### Computed ionisation energy, minimum direct gap and electron affinity of selected films that contain germanium

This table lists the ionisation energy, minimum direct gap and electron affinity of 10 films that contain germanium, calculated with PBE in VASP. All calculations start from structures previously relaxed with r2SCAN.

```
crystal          crystal structure                               film  ionisation energy (eV)  minimum direct gap (eV)  electron affinity (eV)
SiGe2(100)                    C2/m                    5.9 Å, H-capped                   4.535                      1.5                     3.0
SiGe5(100)                   I-4m2                    6.0 Å, H-capped                   4.561                      1.5                     3.2
Si2Ge3Sn(100)                I-4m2                    6.1 Å, H-capped                   4.426                      1.0                     3.4
Si2Ge2H(0001)                    –   13 Å, H-capped, H at the surface                   4.347                      0.8                     3.6
SiGe(10-10)                 P6_3mc                   13.6 Å, H-capped                   4.311                      0.6                     3.7
GeSnTeSe(11-20)                R3m                              6.3 Å                   4.788                      0.9                     4.2
CdGeAs2(110)                 I-42d                              8.4 Å                   4.977                      0.9                     4.3
Si2Ge2Br(0001)                   –  13 Å, H-capped, Br at the surface                   5.354                      0.6                     4.9
Si2Ge2Cl(0001)                   –  13 Å, H-capped, Cl at the surface                   5.864                      0.6                     5.3
GeO2(110)                   rutile                             12.5 Å                   7.857                      1.7                     6.1
```

Across the table, the electron affinity mostly rises with the ionisation energy, though not in every case. One case that departs from this is SiGe2(100), whose ionisation energy of 4.535 eV exceeds the 4.311 eV of SiGe(10-10), while its electron affinity of 3.0 eV is smaller than the 3.7 eV of SiGe(10-10). Within the table, the ionisation energy is highest for GeO2(110), at 7.857 eV, and lowest for SiGe(10-10), at 4.311 eV.